For 9 films that contain cadmium we calculated the electron affinity, minimum direct gap and ionisation energy with PBE in GPAW, and the table collects the results. The crystal structures were relaxed beforehand with LDA, and these calculations start from those structures.

```
crystal             crystal structure    film  electron affinity (eV)  minimum direct gap (eV)  ionisation energy (eV)
ZnCdSb3I(010)                      Cc  15.0 Å                    4.21                     0.43                    4.64
ZnCd2Te2Se(010)                  Imm2  10.9 Å                    3.85                     1.24                    5.10
CdTe(10-10)                  wurtzite   3.9 Å                    3.40                     1.82                    5.22
Mg2CdHg2Te3S2(010)                 Cm   6.5 Å                    3.74                     1.76                    5.48
MgCdTe2(11-20)                   P3m1   9.1 Å                    3.43                     2.19                    5.61
CdO(110)                  zinc blende  14.2 Å                    5.35                     0.30                    5.66
CdHgSeS(11-20)                   P3m1   8.4 Å                    4.33                     1.35                    5.67
Mg2ZnCdO4(11-20)                 P3m1   6.6 Å                    3.88                     1.81                    5.68
Cd2SeS(100)                    Pmn2_1   8.3 Å                    4.10                     1.80                    5.90
```

In general, a larger minimum direct gap comes with a smaller electron affinity in this table, with some exceptions. One pair that breaks the pattern is Mg2ZnCdO4(11-20) and Mg2CdHg2Te3S2(010). The minimum direct gap of Mg2ZnCdO4(11-20) is 1.81 eV and that of Mg2CdHg2Te3S2(010) is 1.76 eV, yet the electron affinity of Mg2ZnCdO4(11-20), 3.88 eV, is larger than the 3.74 eV of Mg2CdHg2Te3S2(010). A quick split helps here: the 3 crystals that contain magnesium come to 1.92 eV in mean minimum direct gap, the others to 1.16 eV.